**Computed substitution energy, change in volume per atom and distance to the site's neighbours for a set of point defects in crystals that contain cobalt**

We report the substitution energy, change in volume per atom and distance to the site's neighbours of 8 point defects in crystals that contain cobalt. Every value results from a calculation with PET-OMat-S in UPET.

\begin{tabular}{lrrrrr}
\hline
crystal & crystal structure & defect & substitution energy (eV) & change in volume (\%) & mean distance to neighbours (Å) \\
\hline
Al6CoAg3 & P3m1 & Ge-doped, cell of 30 atoms & 0.69 & 0.584 & 2.35 \\
MnCo2Si & Heusler & Sb-doped, cell of 32 atoms & 1.85 & 2.741 & 2.54 \\
TiCo3 & Cu3Au type & Ta-doped, cell of 32 atoms & 0.13 & 0.772 & 2.56 \\
AlFeCo2 & Heusler & Cd-doped, cell of 32 atoms & 2.61 & 1.716 & 2.56 \\
CoNiCu2 & P4mm & Au-doped, −3.6\% biaxial strain in the (001) plane, cell of 36 atoms & 0.66 & 1.207 & 2.57 \\
Zr4Co7Si6 & Im-3m & Pt-doped, cell of 34 atoms & -1.12 & 1.138 & 2.60 \\
Ti2CoAuGe2 & Pmn2\_1 & Zn-doped, cell of 24 atoms & 0.02 & -1.093 & 2.77 \\
Al5CoAg2 & P-3m1 & Zn-doped, cell of 32 atoms & -0.03 & -0.302 & 2.85 \\
\hline
\end{tabular}

- With 2.61 eV, Cd-doped AlFeCo2 reaches the highest substitution energy of the set. Pt-doped Zr4Co7Si6 marks the other end with −1.12 eV.
- A larger distance to the site's neighbours mostly goes with a lower substitution energy in this set.
- Compared with Ge-doped Al6CoAg3, Cd-doped AlFeCo2 has a larger distance to the site's neighbours (2.56 Å against 2.35 Å), yet a higher substitution energy (2.61 eV against 0.69 eV), contrary to the trend.

The defects carry no charge, and we compute their energies with the pure elements as the reservoir for exchanged atoms.